For a first look at point defects in crystals that contain silicon, the table shows the change in volume per atom, substitution energy and distance to the site's neighbours of 13 of them, as calculated with PBEsol in the unnamed code.

| crystal | crystal structure | defect | change in volume (%) | substitution energy (eV) | mean distance to neighbours (Å) |
|---|---|---|---|---|---|
| SiGe3O8 | C2 | B-doped, cell of 48 atoms | -3.0 | 3.95 | 1.46 |
| SiGe3 | Pmn2_1 | B-doped, cell of 32 atoms | -2.7 | 0.70 | 2.11 |
| Zr3TiPt4Si4 | Pm | Ni-doped, cell of 24 atoms | -1.2 | 0.67 | 2.75 |
| Si3Sn | R-3m | Al-doped, cell of 32 atoms | -1.2 | -0.05 | 2.43 |
| TiTaSi4 | F222 | Mo-doped, cell of 36 atoms | -0.3 | 0.76 | 2.83 |
| TaWSi4 | Cmmm | Nb-doped, cell of 36 atoms | 0.0 | -0.22 | 2.64 |
| Si | Ia-3 | As-doped, cell of 64 atoms | 0.1 | 0.30 | 2.43 |
| HfSiC2 | P6_3mc | Al-doped, +0.8% biaxial strain in the (0001) plane, cell of 32 atoms | 0.3 | 0.81 | 2.06 |
| Ti5Si3 | P6_3/mcm | Nb-doped, cell of 48 atoms | 0.4 | 0.26 | 2.61 |
| CoSi | P2_13 | Fe-doped, cell of 32 atoms | 0.5 | 1.95 | 2.53 |
| Co3NiSi8 | C2/m | Al-doped, cell of 36 atoms | 0.6 | 0.16 | 2.37 |
| FeCo2Si | Heusler | Al-doped, cell of 32 atoms | 1.1 | 1.25 | 2.49 |
| WSi2 | P6_222 | Bi-doped, cell of 27 atoms | 4.2 | 4.94 | 2.76 |

If you compare the change in volume per atom with the substitution energy, no clear pattern shows up in this table. The highest substitution energy belongs to Bi-doped WSi2 (4.94 eV), and the lowest to Nb-doped TaWSi4 (-0.22 eV). We treat every defect as neutral, with energies given for atoms exchanged with the pure elements.